## Outward shift of the neighbours and maximum shift of a host atom for point defects in crystals that contain antimony

The values in the table are not measured but calculated: outward shift of the neighbours and maximum shift of a host atom for 8 point defects in crystals that contain antimony, obtained with rev-vdW-DF2 in Quantum ESPRESSO.

| crystal | crystal structure | defect | mean outward shift of neighbours (Å) | max. shift of a host atom (Å) |
|---|---|---|---|---|
| GeSb2S4 | R3m | S vacancy (site 1 of 4), cell of 27 atoms | 0.10 | 0.896 |
| GeBiSbTe4 | R3m | Te-on-Ge antisite, cell of 28 atoms | 0.32 | 0.357 |
| GaGe2SbTe5 | P3m1 | Sb vacancy, cell of 35 atoms | -0.04 | 0.259 |
| GeBiSbSe4 | R3m | Se-on-Sb antisite, cell of 28 atoms | 0.06 | 0.221 |
| ScGe2SbTe5 | P3m1 | Te vacancy (next to 3 Sb), cell of 35 atoms | -0.17 | 0.172 |
| Ge2Sb2Te5 | P-3m1 | Te vacancy (next to 3 Sb), cell of 35 atoms | -0.15 | 0.172 |
| GeBiSb3Te7 | P3m1 | Te vacancy (site 3 of 7), cell of 35 atoms | -0.16 | 0.165 |
| GeBi3SbTe7 | P3m1 | Te-on-Bi antisite (site 1 of 3), cell of 36 atoms | -0.04 | 0.072 |

- In this set, no crystal has a maximum shift of a host atom above that of the S vacancy in GeSb2S4 (0.896 Å), and none has one below that of the Te-on-Bi antisite in GeBi3SbTe7 (0.072 Å).
- As a rule, the maximum shift of a host atom and the outward shift of the neighbours rise together here, although the rule need not hold for every pair.
- A case that runs against it is the Te vacancy in ScGe2SbTe5, whose maximum shift of a host atom of 0.172 Å exceeds the 0.072 Å of the Te-on-Bi antisite in GeBi3SbTe7, while its outward shift of the neighbours of -0.17 Å is smaller than the value for the Te-on-Bi antisite in GeBi3SbTe7, -0.04 Å.